## Calculated electron affinity, surface energy, ionisation energy and minimum direct gap of films with (100) faces that contain arsenic

For 8 films with (100) faces that contain arsenic we calculated the electron affinity, surface energy, ionisation energy and minimum direct gap with PBE, using Quantum ESPRESSO, and collected the results in the table below.

\begin{tabular}{lrrrrrr}
\hline
crystal & crystal structure & film & electron affinity (eV) & surface energy (J/m²) & ionisation energy (eV) & minimum direct gap (eV) \\
\hline
Ga5Sb4As(100) & Imm2 & 6.5 Å & 4.473 & 0.474 & 4.67 & 0.4 \\
In5AsP4(100) & I-4m2 & 4.2 Å & 3.594 & 0.443 & 5.26 & 1.7 \\
Ga2SbAsP2(100) & Imm2 & 3.9 Å & 4.948 & 0.497 & 5.11 & 0.2 \\
In5As4P(100) & I-4m2 & 6.5 Å & 4.386 & 0.507 & 4.93 & 0.9 \\
AlGa4SbAs4(100) & Imm2 & 8.3 Å & 3.985 & 0.549 & 4.76 & 0.8 \\
GaIn4As5(100) & Imm2 & 6.5 Å & 4.389 & 0.493 & 4.92 & 0.7 \\
Ga2In3As5(100) & I-4m2 & 6.4 Å & 4.480 & 0.516 & 4.86 & 0.7 \\
In5Sb4As(100) & I-4m2 & 7.0 Å & 4.289 & 0.382 & 4.61 & 0.5 \\
\hline
\end{tabular}

As a rule, the minimum direct gap is smaller where the electron affinity is larger. This is a tendency, not a strict law. Compare GaIn4As5(100) with In5Sb4As(100). Although GaIn4As5(100) has the larger electron affinity (4.389 eV, against 4.289 eV), its minimum direct gap of 0.7 eV is larger than the 0.5 eV of In5Sb4As(100). Of the crystals listed, In5AsP4(100) has the largest minimum direct gap (1.7 eV) and Ga2SbAsP2(100) the smallest (0.2 eV).